Here we look at 11 films that contain sulfur. Their mean nearest-neighbour distance and surface energy were calculated with PET-MAD-S 1.6, using UPET 0.3.1, and are collected in the table.

```
crystal,crystal structure,film,mean nearest-neighbour distance (Å),surface energy (J/m²)
Fe2S3(0001),R-3c,4.6 Å,2.1145,1.01
ZnGa2S4(101),I-42m,4.6 Å,2.1836,0.62
Mg4ZnS5(100),C2/m,5.3 Å,2.2809,1.17
Zn2SeS(11-20),P3m1,7.8 Å,2.3205,0.41
Zn2TeS(11-20),R3m,4.0 Å,2.3407,0.26
AgSbS(100),Pnma,6.2 Å,2.4362,0.24
CdS(10-10),wurtzite,7.3 Å,2.4603,0.40
Cs2S3(100),Cmc2_1,3.9 Å,2.5585,0.24
SnTeS(001),F-43m,11.3 Å,2.6705,0.23
Pb2SeS(11-20),P3m1,8.4 Å,2.7389,0.31
Pb5Te2S3(11-20),R-3m,4.3 Å,2.7770,0.20
```

The surface energy ranges from 0.20 J/m² for Pb5Te2S3(11-20) up to 1.17 J/m² for Mg4ZnS5(100). Here the mean nearest-neighbour distance and the surface energy tend to move in opposite directions.

Check Pb2SeS(11-20) and AgSbS(100) for yourself. Pb2SeS(11-20) has the larger mean nearest-neighbour distance (2.7389 Å, against 2.4362 Å for AgSbS(100)), yet its surface energy (0.31 J/m²) is higher than that of AgSbS(100) (0.24 J/m²). Likewise, CdS(10-10) and Zn2TeS(11-20) do not follow the tendency. For CdS(10-10) we find a mean nearest-neighbour distance of 2.4603 Å and a surface energy of 0.40 J/m², for Zn2TeS(11-20) a mean nearest-neighbour distance of 2.3407 Å and a surface energy of 0.26 J/m². So CdS(10-10) has the larger mean nearest-neighbour distance, while its surface energy is higher. If we separate the 3 crystals that contain tellurium from the rest, the mean surface energy is 0.23 J/m² for the first group and 0.55 J/m² for the second.